## Point defects in crystals that contain germanium: change in volume per atom, substitution energy and distance to the site's neighbours

r2SCAN calculations performed in VASP provide the change in volume per atom, substitution energy and distance to the site's neighbours of the 9 point defects in crystals that contain germanium collected here.

```
crystal      crystal structure                      defect  change in volume (%)  substitution energy (eV)  mean distance to neighbours (Å)
LaIrGe3                   I4mm  Sb-doped, cell of 25 atoms                  1.94                      0.39                             2.55
CuAgHgGeTe4                I-4  Sb-doped, cell of 32 atoms                  1.92                      0.62                             2.86
Zn2GeSnO6                   R3  Al-doped, cell of 40 atoms                  0.73                     -2.60                             1.88
Si2GeSn                   Pmm2  Al-doped, cell of 24 atoms                  0.70                      0.44                             2.61
Si3Ge5                    P3m1  As-doped, cell of 32 atoms                  0.38                      0.55                             2.47
Zn3Si2GeN6                P31m  Al-doped, cell of 36 atoms                  0.31                     -0.72                             1.92
Si4GeC                    P3m1  Al-doped, cell of 24 atoms                 -0.60                      0.09                             1.97
Si9Ge                      I-4   P-doped, cell of 30 atoms                 -0.89                      0.31                             2.34
BaScGeH                  P-6m2  La-doped, cell of 32 atoms                 -2.15                      0.02                             2.55
```

Substitution energy and distance to the site's neighbours are positively correlated in this set: crystals whose substitution energy is higher mostly have a larger distance to the site's neighbours. This does not apply to every pair. P-doped Si9Ge has a higher substitution energy than La-doped BaScGeH (0.31 eV and 0.02 eV) and nevertheless a smaller distance to the site's neighbours (2.34 Å and 2.55 Å). Sb-doped CuAgHgGeTe4 and Al-doped Zn2GeSnO6 mark the two ends of the substitution energy range, at 0.62 eV and -2.60 eV respectively. Defect energies are for neutral defects, with atoms exchanged with the pure elements.